### A look at density, Fermi velocity and volume per atom in crystals of space group I4/mmm

Calculations with LDA, run in VASP, supplied the density, Fermi velocity and volume per atom of the 13 crystals of space group I4/mmm collected in the table below.

```
crystal  density (g/cm³)  mean Fermi velocity (×10⁵ m/s)  volume per atom (Å³)
Ti2In              6.667                            2.64                 17.48
Au                19.551                           13.93                 16.73
TaGe3              9.963                            5.53                 16.62
Al                 2.725                           14.97                 16.44
Ag                11.073                           14.11                 16.18
NbGe2              8.409                            6.93                 15.68
LiAg3              8.947                           11.01                 15.34
Ti2Pd              7.412                            4.15                 15.10
Al3W               7.509                            3.72                 14.64
TaSi2              9.206                            7.66                 14.26
VPt3              18.611                            2.86                 14.19
WP2               10.236                            6.82                 13.29
LaO2               7.340                            5.66                 12.89
```

The Fermi velocity and the density show no clear connection in this table. Although Au and Ag share almost the same Fermi velocity, namely 13.93 ×10⁵ m/s and 14.11 ×10⁵ m/s, they differ markedly in density, with 19.551 g/cm³ and 11.073 g/cm³.